Crystals of space group Cmc2_1 that contain selenium, Debye temperature, lattice parameter c and longitudinal speed of sound from calculation

The Debye temperature, lattice parameter c and longitudinal speed of sound of 9 crystals of space group Cmc2_1 that contain selenium were calculated with PBEsol in the unnamed plane-wave code and are tabulated below.

```
crystal,elastic Debye temperature (K),c (Å),longitudinal speed of sound (km/s)
Mg2CdSeS2,252.72,6.65,4.723
Cu2GeSe2S,292.34,6.31,4.614
Ag2SnSeS2,183.77,6.81,3.740
MnSe,178.48,6.67,3.705
K2SeS2,237.44,7.30,3.662
Ag2SiSe3,189.71,6.65,3.626
CdHg2SeS2,167.85,6.87,3.341
Ag2SnTe2Se,154.01,7.22,3.232
CdHg2Se2S,160.00,6.97,3.219
```

Of the crystals listed, K2SeS2 has the largest lattice parameter c (7.30 Å) and Cu2GeSe2S the smallest lattice parameter c (6.31 Å). Crystals with a larger lattice parameter c generally have a lower longitudinal speed of sound. The tendency does not hold for Ag2SnSeS2 and Ag2SiSe3: the lattice parameter c of Ag2SnSeS2 is larger (6.81 Å against 6.65 Å), while its longitudinal speed of sound is higher (3.740 km/s against 3.626 km/s). Such calculations leave open whether every one of these crystals can be made, and some are known only on paper.